# The minimum optical phonon frequency, density, band gap and mean nearest-neighbour distance of crystals of space group P-3m1

Calculations with PBE in the unnamed plane-wave code supplied the minimum optical phonon frequency, density, band gap and mean nearest-neighbour distance for the 9 crystals of space group P-3m1 listed here.

```
crystal	min. optical phonon at Γ (cm⁻¹)	density (g/cm³)	band gap (eV)	mean nearest-neighbour distance (Å)
NiCu3Pt2	40.53	13.335	0.00	2.5955
TaNbC	74.43	11.241	0.00	2.1957
Mn3Ga2InNi6	57.83	8.346	0.00	2.4853
Sn3Bi2	35.39	7.567	0.00	3.2193
Zr2NbO6	101.09	6.274	0.00	2.1829
Ag3Br2Cl	24.45	5.994	0.73	2.8699
Mg2ZnO3	127.77	4.574	2.91	2.1296
Cs2RbPb3I9	-27.08	4.488	1.48	3.4519
SrAl2GaSi	58.37	3.377	0.00	2.7014
```

- Crystals with a larger mean nearest-neighbour distance tend, on the whole, to have a lower minimum optical phonon frequency.
- The trend fails for Sn3Bi2 against Ag3Br2Cl: Sn3Bi2 leads in mean nearest-neighbour distance (3.2193 Å against 2.8699 Å), but its minimum optical phonon frequency is higher (35.39 cm⁻¹ against 24.45 cm⁻¹).
- Of all the entries, Mg2ZnO3 shows the highest minimum optical phonon frequency and Cs2RbPb3I9 the lowest: 127.77 cm⁻¹ against -27.08 cm⁻¹.

Where the table lists a negative phonon frequency, the value is in fact imaginary. The structure in this form is therefore not stable.